Crystals of the CsCl type: calculated lattice parameter a, Fermi velocity and density of states near the Fermi level

This screening covered 14 crystals of the CsCl type. Their lattice parameter a, Fermi velocity and density of states near the Fermi level were computed with LDA in SIESTA and are collected in the table. The mean atomic mass depends only on the formula, so it is not a result of the calculations.

```
crystal   a (Å)  mean atomic mass (u)  mean Fermi velocity (×10⁵ m/s)  DOS within 0.2 eV of the Fermi level (states/eV per atom)
AlAu     3.1532                   112                           11.05                                                      0.336
InPd     3.2293                   111                           10.04                                                      0.350
AlPd     3.0196                    67                            9.99                                                      0.308
GaPd     3.0411                    88                            9.09                                                      0.318
NbW      3.1892                   138                            8.95                                                      0.530
ScPt     3.2234                   120                            6.96                                                      0.631
WMo      3.1267                   140                            6.61                                                      0.515
HfRh     3.2000                   141                            5.83                                                      0.870
MnAu     3.1240                   126                            5.46                                                      0.712
GaRu     2.9754                    85                            4.84                                                      0.885
TiNb     3.2010                    70                            4.17                                                      1.820
TiRh     3.0514                    75                            3.62                                                      1.402
TiNi     2.9390                    53                            3.56                                                      1.337
CoSi     2.7312                    44                            2.40                                                      1.035
```

Of all the crystals in the table, AlAu has the highest Fermi velocity (11.05 ×10⁵ m/s) and CoSi has the lowest Fermi velocity (2.40 ×10⁵ m/s). In this set, a higher Fermi velocity generally comes with a lower density of states near the Fermi level, although the relation is not strict. TiNb goes against the trend when set beside CoSi. Its Fermi velocity is higher, 4.17 ×10⁵ m/s against 2.40 ×10⁵ m/s, while its density of states near the Fermi level is higher, 1.820 states/eV per atom against 1.035 states/eV per atom. Likewise, AlAu has a higher Fermi velocity than AlPd (11.05 ×10⁵ m/s and 9.99 ×10⁵ m/s), and yet the density of states near the Fermi level is higher for AlAu, with 0.336 states/eV per atom as opposed to 0.308 states/eV per atom for AlPd. Mean Fermi velocity: 9.71 ×10⁵ m/s for the 3 crystals that contain palladium, 5.77 ×10⁵ m/s for all others.